### Computed volume per atom, minimum optical phonon frequency, band gap and maximum zone-centre phonon frequency without LO shift of crystals that contain germanium

For 6 crystals that contain germanium I computed volume per atom, minimum optical phonon frequency, band gap and maximum zone-centre phonon frequency without LO shift at the r2SCAN level in VASP. The table gives the values.

```json
[
  {"crystal": "Si5Ge3", "structure": "Cmm2", "volume per atom (Å³)": 21.00, "min. optical phonon at Γ (cm⁻¹)": 99, "band gap (eV)": 0.60, "max. phonon at Γ, no LO shift (cm⁻¹)": 491.33},
  {"crystal": "SiGe", "structure": "wurtzite", "volume per atom (Å³)": 21.39, "min. optical phonon at Γ (cm⁻¹)": 79, "band gap (eV)": 0.67, "max. phonon at Γ, no LO shift (cm⁻¹)": 413.01},
  {"crystal": "Si4Ge3Sn", "structure": "Pmm2", "volume per atom (Å³)": 22.68, "min. optical phonon at Γ (cm⁻¹)": 78, "band gap (eV)": 0.58, "max. phonon at Γ, no LO shift (cm⁻¹)": 405.28},
  {"crystal": "SiGe7", "structure": "P-4m2", "volume per atom (Å³)": 22.39, "min. optical phonon at Γ (cm⁻¹)": 80, "band gap (eV)": 0.49, "max. phonon at Γ, no LO shift (cm⁻¹)": 400.09},
  {"crystal": "MgIr2Ge", "structure": "Heusler", "volume per atom (Å³)": 14.11, "min. optical phonon at Γ (cm⁻¹)": 144, "band gap (eV)": 0.00, "max. phonon at Γ, no LO shift (cm⁻¹)": 345.84},
  {"crystal": "BaGe2", "structure": "CdI2 type", "volume per atom (Å³)": 27.90, "min. optical phonon at Γ (cm⁻¹)": 101, "band gap (eV)": 0.00, "max. phonon at Γ, no LO shift (cm⁻¹)": 212.24}
]
```

The band gap and the maximum zone-centre phonon frequency without LO shift tend to rise together: a larger band gap usually comes with a higher maximum zone-centre phonon frequency without LO shift. SiGe and Si5Ge3 are an exception. SiGe has the larger band gap (0.67 eV against 0.60 eV). Yet its maximum zone-centre phonon frequency without LO shift is lower, at 413.01 cm⁻¹ against 491.33 cm⁻¹.